## Computed maximum atomic spin moment and work function of films with (100) faces that contain arsenic

Let's look at 6 films with (100) faces that contain arsenic. We use VASP with r2SCAN to calculate their maximum atomic spin moment and work function, and the table sums them up. We take the crystal structures as relaxed beforehand with PBE, and compute everything here on top of them.

```
crystal          crystal structure                    film  max. spin moment of an atom (μB)  work function (eV)
CeAsS(100)                  P4/nmm                   3.9 Å                              0.86               4.602
YMnAs2(100)                 P4/nmm                   7.7 Å                              3.24               4.000
SrFe2As2(100)               I4/mmm                   6.0 Å                              2.84               3.709
LiFeAs(100)                 P4/nmm                   3.8 Å                              2.54               4.431
Na2GaFe2As(100)                  –  8 Å, Ga at the surface                              2.82               3.270
Fe2As(100)                  P4/nmm                   3.7 Å                              2.90               4.732
```

Knowing the work function of a crystal here tells us little about its maximum atomic spin moment. Of all these crystals, CeAsS(100) shows the smallest maximum atomic spin moment at 0.86 μB, while YMnAs2(100) reaches 3.24 μB, the largest maximum atomic spin moment here.